Table of band gaps for crystals that contain rubidium

The table lists the band gaps of 8 crystals that contain rubidium, calculated with G0W0@PBE in VASP 6.6.1. Prior to these calculations, the structures were relaxed with PBE. The mean atomic mass column was determined from the composition alone and did not depend on the calculations.

<table>
<tr><th>crystal</th><th>structure</th><th>band gap (eV)</th><th>mean atomic mass (u)</th></tr>
<tr><td>RbMgF3</td><td>cubic perovskite</td><td>10.859</td><td>33</td></tr>
<tr><td>RbNaF2</td><td>R-3m</td><td>9.113</td><td>37</td></tr>
<tr><td>CsRbClF</td><td>P4mm</td><td>7.631</td><td>68</td></tr>
<tr><td>RbI</td><td>rock salt</td><td>6.086</td><td>106</td></tr>
<tr><td>RbNaH2O2</td><td>Pm</td><td>5.249</td><td>24</td></tr>
<tr><td>RbCdCl3</td><td>cubic perovskite</td><td>3.498</td><td>61</td></tr>
<tr><td>RbTaO3</td><td>P4mm</td><td>3.343</td><td>63</td></tr>
<tr><td>RbScCdN2</td><td>P-4m2</td><td>0.881</td><td>54</td></tr>
</table>

The band gap ranged from 0.881 eV for RbScCdN2 to 10.859 eV for RbMgF3. In this set of crystals, the band gap varied without any apparent dependence on the mean atomic mass. Grouping the crystals showed that the 3 that contain fluorine had an average band gap of 9.201 eV, while the remaining ones had an average of 3.811 eV.